The table lists 14 crystals that contain cadmium together with their density, minimum direct gap and mean nearest-neighbour distance. All values were calculated with PBE+D3(BJ) in CP2K.

\begin{tabular}{lrrr}
\hline
crystal & density (g/cm³) & minimum direct gap (eV) & mean nearest-neighbour distance (Å) \\
\hline
Mg2Cd3O5 (I-4m2) & 5.23 & 0.44 & 2.109 \\
Zn2CdS3 (I-4m2) & 4.39 & 1.60 & 2.375 \\
ZnCdSeS (Pmm2) & 5.01 & 0.94 & 2.434 \\
In2CdSe4 (I-4) & 5.45 & 0.88 & 2.632 \\
CdPbS2 (R3m) & 5.24 & 1.80 & 2.626 \\
CdBr2 (R-3m) & 5.14 & 2.82 & 2.814 \\
CdSiAs2 (I-42d) & 5.01 & 0.58 & 2.442 \\
MgZn2Cd2Te5 (R3m) & 5.29 & 0.78 & 2.723 \\
In2CdSe4 (I-42m) & 5.49 & 0.70 & 2.637 \\
ZnCdTe2 (I-42d) & 5.67 & 0.98 & 2.699 \\
CdPbS2 (P3m1) & 5.24 & 1.87 & 2.628 \\
In2CdSe4 (P-42m) & 5.43 & 0.93 & 2.634 \\
Cd2TeSe (P3m1) & 5.62 & 0.20 & 2.702 \\
MgZn2Cd2S5 (R3m) & 4.00 & 1.42 & 2.413 \\
\hline
\end{tabular}

Of all the crystals, ZnCdTe2 has the highest density, with 5.67 g/cm³. At the other end stands MgZn2Cd2S5, with 4.00 g/cm³. Next we compare the density with the mean nearest-neighbour distance. Crystals with a higher density mostly have a larger mean nearest-neighbour distance as well.

An example against the trend is In2CdSe4 (I-4) compared with CdBr2. With 5.45 g/cm³ against 5.14 g/cm³, In2CdSe4 (I-4) has the higher density. Its mean nearest-neighbour distance, however, is smaller: 2.632 Å against 2.814 Å. Next, compare In2CdSe4 (I-42m) with MgZn2Cd2Te5. This comparison also goes against the tendency. The density is 5.49 g/cm³ for In2CdSe4 (I-42m) and 5.29 g/cm³ for MgZn2Cd2Te5, so the density of In2CdSe4 (I-42m) is higher. The mean nearest-neighbour distance is 2.637 Å for In2CdSe4 (I-42m) and 2.723 Å for MgZn2Cd2Te5. Thus the mean nearest-neighbour distance of In2CdSe4 (I-42m) is smaller than that of MgZn2Cd2Te5. We now average the density over two groups. For the 5 crystals that contain sulfur, the mean is 4.78 g/cm³. For all others it is 5.37 g/cm³. Take Mg2Cd3O5 (density 5.23 g/cm³) and MgZn2Cd2Te5 (density 5.29 g/cm³). These values are close. The mean nearest-neighbour distances, 2.109 Å and 2.723 Å, are not.